This table lists the substitution energy and density of states near the Fermi level of 8 selenium-doped crystals. All values were calculated with rVV10 in the unnamed plane-wave code.

```json
[
  {"crystal": "CrCuBr4", "crystal structure": "P2/m", "defect": "Se-doped, cell of 24 atoms", "substitution energy (eV)": 0.95, "DOS within 0.4 eV of the Fermi level (states/eV per atom)": 0.5},
  {"crystal": "TaS2", "crystal structure": "R3m", "defect": "Se-doped, cell of 24 atoms", "substitution energy (eV)": 0.60, "DOS within 0.4 eV of the Fermi level (states/eV per atom)": 0.5},
  {"crystal": "NbS2", "crystal structure": "CdI2 type", "defect": "Se-doped, cell of 27 atoms", "substitution energy (eV)": 0.57, "DOS within 0.4 eV of the Fermi level (states/eV per atom)": 0.6},
  {"crystal": "TiS2", "crystal structure": "CdI2 type", "defect": "Se-doped, cell of 27 atoms", "substitution energy (eV)": 0.54, "DOS within 0.4 eV of the Fermi level (states/eV per atom)": 0.3},
  {"crystal": "NbSn2S6", "crystal structure": "P-3m1", "defect": "Se-doped, cell of 36 atoms", "substitution energy (eV)": 0.43, "DOS within 0.4 eV of the Fermi level (states/eV per atom)": 0.3},
  {"crystal": "In3Te4", "crystal structure": "R-3m", "defect": "Se-doped, cell of 28 atoms", "substitution energy (eV)": -0.30, "DOS within 0.4 eV of the Fermi level (states/eV per atom)": 0.3},
  {"crystal": "ZrWTe2S2", "crystal structure": "P-6m2", "defect": "Se-doped, cell of 24 atoms", "substitution energy (eV)": -0.62, "DOS within 0.4 eV of the Fermi level (states/eV per atom)": 0.5},
  {"crystal": "Zr3Te2", "crystal structure": "I4/mmm", "defect": "Se-doped, cell of 25 atoms", "substitution energy (eV)": -0.76, "DOS within 0.4 eV of the Fermi level (states/eV per atom)": 0.8}
]
```

There is no clear link between the substitution energy and the density of states near the Fermi level here. Se-doped CrCuBr4 has the highest substitution energy in the table, at 0.95 eV. Se-doped Zr3Te2 has the lowest substitution energy, at -0.76 eV. The defect energies are for neutral defects, with atoms exchanged with the pure elements.